What follows are the calculated elastic constant C11, Drude plasma energy, maximum atomic spin moment and product of resistivity and mean free path of 11 crystals that contain cobalt. The method was PBEsol, and the program was VASP 6.6.1.

| crystal | structure | C11 (GPa) | Drude plasma energy (eV) | max. spin moment of an atom (μB) | resistivity × mean free path (×10⁻¹⁶ Ω m²) |
|---|---|---|---|---|---|
| ZnCo3C | Pm-3m | 491.5 | 3.03 | 0.37 | 13.496 |
| CoNiPt | P3m1 | 452.8 | 6.65 | 1.82 | 5.992 |
| MnGaCo2 | Heusler | 278.1 | 2.16 | 2.68 | 26.051 |
| Co2CuAg | P-6m2 | 290.9 | 6.34 | 1.65 | 7.118 |
| MnCo2Ge | Heusler | 311.2 | 4.62 | 3.00 | 12.911 |
| Co3Pd | Cu3Au type | 309.1 | 6.67 | 1.75 | 5.415 |
| MnCo2Sb | Heusler | 237.4 | 5.10 | 3.40 | 12.948 |
| Al2CoPt | P4/mmm | 227.3 | 5.89 | 0.73 | 10.973 |
| AlCo2Ru | Heusler | 269.9 | 4.81 | 1.46 | 8.776 |
| MnCo2Si | Heusler | 350.7 | 4.67 | 2.93 | 12.744 |
| HfCoSi | half-Heusler | 265.4 | 3.06 | 0.41 | 11.144 |

ZnCo3C has the highest elastic constant C11 in the table. The lowest belongs to Al2CoPt. Knowing the elastic constant C11 of a crystal here says little about its Drude plasma energy. The elastic constant C11 of MnCo2Ge is 311.2 GPa, and that of Co3Pd is 309.1 GPa. These are nearly the same. The Drude plasma energy, 4.62 eV against 6.67 eV, is clearly not.